Calculations with r2SCAN in the unnamed code give the formation energy, lattice parameter a and density of the 7 crystals of space group P3m1 that contain germanium listed here. Mean atomic masses are given for reference. They follow from the chemical formulas and are not results of the calculations.

```
crystal   mean atomic mass (u)  formation energy (eV/atom)  a (Å)  density (g/cm³)
Si4GeC5                     25                     −0.2094   3.11             3.82
ZrSi5Ge6                    56                      0.1120   3.94             4.09
Si5Ge6Sn                    58                      0.0701   3.97             4.28
Si5Ge6Pb                    65                      0.1241   3.98             4.76
SiGe2C3                     35                      0.1040   3.18             5.09
SiGe2Sn3                    88                      0.0708   4.31             5.19
SiGe2Pb3                   132                      0.2873   4.46             7.03
```

The lattice parameter a ranges from 3.11 Å for Si4GeC5 to 4.46 Å for SiGe2Pb3. Without a single exception, the crystals follow the same order in mean atomic mass as in lattice parameter a.